Calculations with r2SCAN in the unnamed code gave the minimum direct gap and volume per atom shown here. The table contains 9 crystals of space group Amm2. The mean atomic mass was taken from the formula, not from the calculations. The calculations cover crystals that may never have been made. Some of them exist only on paper.

```json
[
  {"crystal": "MgHgH3F", "minimum direct gap (eV)": 0.992, "volume per atom (Å³)": 11.986, "mean atomic mass (u)": 41.15},
  {"crystal": "Mg2ZnHgO4", "minimum direct gap (eV)": 1.047, "volume per atom (Å³)": 13.704, "mean atomic mass (u)": 47.32},
  {"crystal": "MgCdH3F", "minimum direct gap (eV)": 2.915, "volume per atom (Å³)": 11.514, "mean atomic mass (u)": 26.46},
  {"crystal": "Zr2HfTiO8", "minimum direct gap (eV)": 3.326, "volume per atom (Å³)": 10.925, "mean atomic mass (u)": 44.73},
  {"crystal": "MgZnH3F", "minimum direct gap (eV)": 2.662, "volume per atom (Å³)": 9.849, "mean atomic mass (u)": 18.62},
  {"crystal": "Ba2TaBiO6", "minimum direct gap (eV)": 1.215, "volume per atom (Å³)": 16.881, "mean atomic mass (u)": 76.06},
  {"crystal": "Zr3TiO8", "minimum direct gap (eV)": 3.328, "volume per atom (Å³)": 10.984, "mean atomic mass (u)": 37.46},
  {"crystal": "Hf3SnO8", "minimum direct gap (eV)": 3.750, "volume per atom (Å³)": 11.204, "mean atomic mass (u)": 65.18},
  {"crystal": "Al4SiSnO10", "minimum direct gap (eV)": 4.483, "volume per atom (Å³)": 10.064, "mean atomic mass (u)": 25.92}
]
```

Among these crystals, the volume per atom is largest for Ba2TaBiO6 (16.881 Å³). It is smallest for MgZnH3F (9.849 Å³). The mean atomic mass and the volume per atom tend to rise together. Where the mean atomic mass is higher, the volume per atom is mostly larger too. Zr2HfTiO8 and MgCdH3F form an exception. The mean atomic mass of Zr2HfTiO8 is 44.73 u, against 26.46 u for MgCdH3F. The volume per atom of Zr2HfTiO8 is 10.925 Å³, which is smaller than the 11.514 Å³ of MgCdH3F. Consider the series MgZnH3F 9.849 Å³, MgCdH3F 11.514 Å³, MgHgH3F 11.986 Å³. One element moves down its group, and the volume per atom rises at every step.